I ran MACE-MPA-0+D3(BJ) calculations in MACE for 14 antimony-doped crystals, and the table gives the substitution energy and distance to the site's neighbours that came out of them.

| crystal | crystal structure | defect | substitution energy (eV) | mean distance to neighbours (Å) |
|---|---|---|---|---|
| WMo3S8 | P-6m2 | Sb-doped, cell of 48 atoms | 4.9 | 2.5166 |
| HfS2 | CdI2 type | Sb-doped, +3% biaxial strain in the (0001) plane, cell of 27 atoms | 4.3 | 2.6659 |
| MgSe | wurtzite | Sb-doped, cell of 48 atoms | 3.6 | 2.8217 |
| ZnS | R3m | Sb-doped, cell of 24 atoms | 3.2 | 2.5098 |
| MgCdTe2 | P3m1 | Sb-doped, cell of 36 atoms | 2.9 | 3.0300 |
| ZnCdSeS | P3m1 | Sb-doped, cell of 32 atoms | 2.0 | 2.6016 |
| WTeSe | – | Sb-doped, sheet, cell of 36 atoms | 2.0 | 2.8277 |
| MoS2 | R3m | Sb-doped, cell of 48 atoms | 1.9 | 2.7557 |
| Zn2TeSe | P-4m2 | Sb-doped, cell of 32 atoms | 1.8 | 2.5858 |
| Mo2SeS3 | P-3m1 | Sb-doped, cell of 36 atoms | 1.5 | 2.7320 |
| GaInTeSe | R3m | Sb-doped, −2.4% biaxial strain in the (0001) plane, cell of 28 atoms | 1.4 | 2.7709 |
| Sn2SeS3 | P3m1 | Sb-doped, cell of 24 atoms | 1.4 | 2.8906 |
| Cu2ZnSnS4 | I-42m | Sb-doped, cell of 32 atoms | 1.2 | 2.5377 |
| ZnHgTeS | Pmm2 | Sb-doped, cell of 32 atoms | 0.8 | 2.6536 |

There is no clear tendency linking the substitution energies and the distances to the site's neighbours of these crystals. Of all the crystals here, Sb-doped MgCdTe2 has the largest distance to the site's neighbours (3.0300 Å), while Sb-doped ZnS has the smallest (2.5098 Å).